For 9 crystals of space group Cmcm, the Debye temperature, volume per atom and density were calculated with PBEsol using VASP. The results are given below.

```
crystal	elastic Debye temperature (K)	volume per atom (Å³)	density (g/cm³)
ZrSi2	588.01	16.33	4.995
Al2Co	501.00	12.65	4.941
MgVO3	478.41	13.86	2.954
MgMoO4	453.48	13.08	3.898
YGa	328.06	23.15	5.689
K2CuP	233.60	25.42	2.821
BaSi	217.85	30.46	4.509
SrSn	215.84	33.68	5.087
BaSn	169.02	38.06	5.586
```

The highest Debye temperature in the table belongs to ZrSi2, at 588.01 K. The lowest Debye temperature belongs to BaSn, at 169.02 K. As a rule, though with exceptions, the crystals with a higher Debye temperature have a smaller volume per atom. The tendency does not hold for ZrSi2 and MgMoO4. The Debye temperature of ZrSi2 is higher, 588.01 K against 453.48 K, but its volume per atom, 16.33 Å³, is larger than that of MgMoO4, 13.08 Å³.